Crystals of space group P-3m1 that contain sulfur: calculated lattice parameter a and density

We calculated the lattice parameter a and density of 6 crystals of space group P-3m1 that contain sulfur with GFN1-xTB, using tblite, and collect the results in the table below. The column for the mean atomic mass contains values derived from the chemical formulae, not from the calculations.

| crystal | a (Å) | density (g/cm³) | mean atomic mass (u) |
|---|---|---|---|
| LiMo3S6 | 3.2904 | 4.991 | 49 |
| W2Se3S | 3.2598 | 9.611 | 106 |
| WSeS | 3.2398 | 9.096 | 98 |
| WMoS4 | 3.2291 | 6.531 | 68 |
| W2SeS3 | 3.2194 | 8.589 | 90 |
| LiW3S6 | 3.1701 | 7.995 | 75 |

Among the crystals considered, LiMo3S6 has the largest lattice parameter a (3.2904 Å), whereas LiW3S6 has the smallest lattice parameter a (3.1701 Å). No systematic correlation between the lattice parameter a and the mean atomic mass is apparent in these data.